LDA calculations in Quantum ESPRESSO give the mean nearest-neighbour distance and ionisation energy of the 11 single layers listed here.

| crystal | mean nearest-neighbour distance (Å) | ionisation energy (eV) |
|---|---|---|
| CdCl2 | 2.5985 | 8.01 |
| PbF4 | 2.0208 | 10.84 |
| BiIO | 2.6530 | 6.43 |
| Hf4SeS7 | 2.5225 | 6.31 |
| La2GeBr2 | 3.0196 | 4.82 |
| WS2 | 2.3840 | 5.93 |
| SiS2 | 2.2873 | 6.54 |
| PtTe2 | 2.6593 | 4.94 |
| SiF4 | 1.6526 | 11.02 |
| WTeSe | 2.5900 | 5.05 |
| ZrBrN | 2.3198 | 6.57 |

At 3.0196 Å, the mean nearest-neighbour distance of La2GeBr2 is the largest in the table. At 1.6526 Å, that of SiF4 is the smallest. A higher ionisation energy tends to go with a smaller mean nearest-neighbour distance. Exceptions exist. For CdCl2, the ionisation energy is 8.01 eV and the mean nearest-neighbour distance 2.5985 Å, for WS2 they are 5.93 eV and 2.3840 Å, so the ionisation energy of CdCl2 is higher while its mean nearest-neighbour distance is larger.